### Band gaps in a set of crystals of space group Fm-3m that contain oxygen

The table lists the band gaps of 17 crystals of space group Fm-3m that contain oxygen, calculated with HSE06 in VASP 6.6.1. All structures used here had first been relaxed with r2SCAN. The mean atomic mass was not calculated with the method above. It follows from the chemical formula.

| crystal | mean atomic mass (u) | band gap (eV) |
|---|---|---|
| TiGe2SnO6 | 41 | 3.10 |
| RbLaV2O6 | 42 | 0.00 |
| K2TaNbO6 | 45 | 3.08 |
| Sr2MgWO6 | 48 | 4.11 |
| Sr2ZrSnO6 | 48 | 5.86 |
| Ba2MgMoO6 | 49 | 3.42 |
| Sr2LaNbO6 | 50 | 4.56 |
| BaSrNb2O6 | 51 | 0.00 |
| Ba2ZrTiO6 | 51 | 3.82 |
| Rb2TaNbO6 | 54 | 2.97 |
| HfTiSn2O6 | 56 | 2.71 |
| Ba2NbRuO6 | 56 | 0.00 |
| Ba2MgWO6 | 58 | 4.14 |
| Ba2YSbO6 | 58 | 5.68 |
| Ba2TaFeO6 | 61 | 2.82 |
| Ba2ZnWO6 | 62 | 4.30 |
| TiSnPb2O6 | 68 | 3.76 |

The band gap does not follow the mean atomic mass in any clear way for these crystals.